I ran PBE calculations in the unnamed code for 8 crystals of space group R-3m that contain oxygen, and the table gives the density and band gap that came out of them.

| crystal | density (g/cm³) | band gap (eV) |
|---|---|---|
| Mg2O | 2.618 | 0.0 |
| Mg2SO | 2.949 | 0.9 |
| Mg3Zn2O | 3.827 | 0.0 |
| Sr2SO | 4.162 | 2.5 |
| Mg2Ti2O3 | 4.246 | 0.0 |
| SrO | 4.893 | 3.5 |
| La2SnO4 | 6.445 | 1.4 |
| Hf3O2 | 13.292 | 0.0 |

Averaged over the 4 crystals that contain magnesium, the band gap is 0.2 eV, compared with 1.9 eV for the remaining crystals. As far as this table goes, the band gap does not follow the density in any recognisable way.